Table of volume per atom and density for crystals of space group Cm

The values of volume per atom and density in this table are calculated, not measured. They come from Stillinger-Weber runs in LAMMPS for 11 crystals of space group Cm. The mean atomic mass needs no calculation. The formula fixes it.

```
crystal      volume per atom (Å³)  density (g/cm³)  mean atomic mass (u)
Zn3SeS2                     21.01            4.468                    57
Zn4TeSe2S                   23.58            5.097                    72
Zn2Cd3HgS6                  23.10            5.158                    72
Cd3HgS4                     24.91            5.550                    83
Cd4TeSe2S                   28.39            5.611                    96
Zn6CdHgSe8                  23.97            5.790                    84
ZnCd5Te3Se3                 29.78            5.795                   104
Cd3Te2Se                    31.78            5.848                   112
Zn4Hg4Se3S5                 23.53            6.445                    91
ZnCdHg4Se6                  27.11            7.422                   121
Hg4TeSe2S                   28.61            8.126                   140
```

A higher mean atomic mass usually goes with a larger volume per atom here. This is a tendency, not a strict rule. Zn4Hg4Se3S5 has a higher mean atomic mass than Cd3HgS4, at 91 u against 83 u. Yet its volume per atom is smaller, at 23.53 Å³ against 24.91 Å³. Likewise, ZnCdHg4Se6 has a higher mean atomic mass than ZnCd5Te3Se3, at 121 u compared with 104 u. Its volume per atom of 27.11 Å³ is nevertheless smaller than the 29.78 Å³ of ZnCd5Te3Se3. Split the table into the 5 crystals that contain tellurium and the rest. The mean volume per atom is 28.43 Å³ for the first group and 23.94 Å³ for the second.